This table collects calculated substitution energy and maximum gap near the Fermi level for 18 point defects in crystals that contain gallium. The method throughout is PBEsol, and the program is Quantum ESPRESSO 7.5.

```
crystal	crystal structure	defect	substitution energy (eV)	max. gap near the Fermi level (eV)
K3GaO3	C2/m	Sr-doped, cell of 28 atoms	-0.23	2.51
GaN	wurtzite	B-doped, cell of 36 atoms	0.20	2.01
Ga6As5P	P3m1	In-doped, cell of 36 atoms	0.24	0.55
Sc3GaInN5	Cm	Zr-doped, cell of 30 atoms	0.43	0.94
Ga2O3	R-3c	Mg-doped, cell of 40 atoms	0.44	2.86
Ga2AsP	P3m1	In-doped, cell of 36 atoms	0.50	0.54
AlGa2InO6	R3	Sn-doped, cell of 40 atoms	1.48	2.35
AlGaInN3	P3m1	Si-doped, cell of 24 atoms	1.50	0.48
GaAlN2	P3m1	In-doped, cell of 32 atoms	1.74	2.33
Al2GaInN4	Pm	Ge-doped, cell of 32 atoms	1.75	1.53
Al2GaP3	C222	Ge-doped, cell of 24 atoms	1.77	1.17
AlGa5As6	R3	C-doped, cell of 24 atoms	2.29	0.49
GaHO2	Pmn2_1	Sn-doped, cell of 32 atoms	2.56	2.65
Ga5In3N8	P3m1	Cd-doped, cell of 48 atoms	3.18	0.21
Al2GaN3	P3m1	Zn-doped, cell of 48 atoms	4.47	2.96
Ga3AlN4	Pm	Pb-doped, cell of 32 atoms	5.87	1.31
Al5GaN6	P3m1	Si-doped, cell of 48 atoms	6.49	0.39
MgScGaO4	R3m	Au-doped, cell of 28 atoms	7.35	0.97
```

For these crystals the maximum gap near the Fermi level and the substitution energy appear unrelated, at least in any way that is clear from the table. Of the crystals listed, Au-doped MgScGaO4 has the highest substitution energy, at 7.35 eV, and Sr-doped K3GaO3 has the lowest substitution energy, at −0.23 eV.

Only neutral defects are included. Their energies are given for exchange of atoms with the pure elements.